Comparing distance to the site's neighbours, change in volume per atom and substitution energy among chlorine-doped crystals that contain selenium

For 10 chlorine-doped crystals that contain selenium, we collect here the distance to the site's neighbours, change in volume per atom and substitution energy as calculated with PBEsol using the unnamed plane-wave code.

| crystal | crystal structure | defect | mean distance to neighbours (Å) | change in volume (%) | substitution energy (eV) |
|---|---|---|---|---|---|
| Mg3Pb4Se4S3 | R3m | Cl-doped, cell of 42 atoms | 2.982 | -0.328 | -0.4 |
| MnCdSe2 | Cm | Cl-doped, cell of 32 atoms | 2.693 | -0.218 | 0.4 |
| PbSe2 | I4/mcm | Cl-doped, cell of 24 atoms | 2.888 | -0.015 | -0.4 |
| Se | P3_121 | Cl-doped, −2.25% biaxial strain in the (0001) plane, cell of 27 atoms | 2.591 | 0.621 | 0.4 |
| Sn4Pb2Se3S3 | Pm | Cl-doped, cell of 24 atoms | 3.051 | 0.916 | -0.1 |
| InCuSe2 | I-42d | Cl-doped, cell of 32 atoms | 2.680 | 1.059 | 0.6 |
| Ga2CuAsSe2 | I-4m2 | Cl-doped, cell of 30 atoms | 2.579 | 1.099 | 0.7 |
| Cd4Hg2SeS5 | Cm | Cl-doped, cell of 36 atoms | 2.827 | 1.867 | 0.2 |
| In2Ag2Se3S | C2 | Cl-doped, cell of 32 atoms | 2.841 | 2.202 | 0.4 |
| Cd3Hg3Te4Se2 | Cm | Cl-doped, cell of 24 atoms | 2.994 | 2.523 | 0.1 |

In this set the substitution energy and the distance to the site's neighbours pull in opposite directions: where the substitution energy is higher, the distance to the site's neighbours is mostly smaller. Cl-doped Cd3Hg3Te4Se2 does not fit this tendency: its substitution energy is higher than that of Cl-doped PbSe2 (0.1 eV against -0.4 eV), yet its distance to the site's neighbours is larger (2.994 Å against 2.888 Å). The mean substitution energy is -0.3 eV among the 3 crystals that contain lead and 0.4 eV among the rest.